# Table: elastic constant C12 and Poisson's ratio for crystals that contain zirconium

For 9 crystals that contain zirconium we calculated the elastic constant C12 and Poisson's ratio with PET-OMAD-S in UPET, and the results are in the table below.

| crystal | structure | C12 (GPa) | Poisson's ratio |
|---|---|---|---|
| ZrBeSi | P6_3/mmc | 58.2 | 0.16 |
| ZrNbC2 | P4/mmm | 198.3 | 0.24 |
| ZrIr3 | Cu3Au type | 191.8 | 0.26 |
| ZrCoBi | half-Heusler | 60.4 | 0.27 |
| Na2ZrWS4 | P-6m2 | 54.9 | 0.27 |
| ZrHfTi2Nb2N6 | P3m1 | 150.5 | 0.28 |
| ZrRu | CsCl type | 109.8 | 0.32 |
| ZrHg3 | Cu3Au type | 89.4 | 0.37 |
| ZrPd12Si3Ge2 | P-6 | 167.4 | 0.41 |

The highest Poisson's ratio in the table belongs to ZrPd12Si3Ge2 (0.41), the lowest Poisson's ratio to ZrBeSi (0.16). In this table the elastic constant C12 and the Poisson's ratio do not seem to be related in any clear way.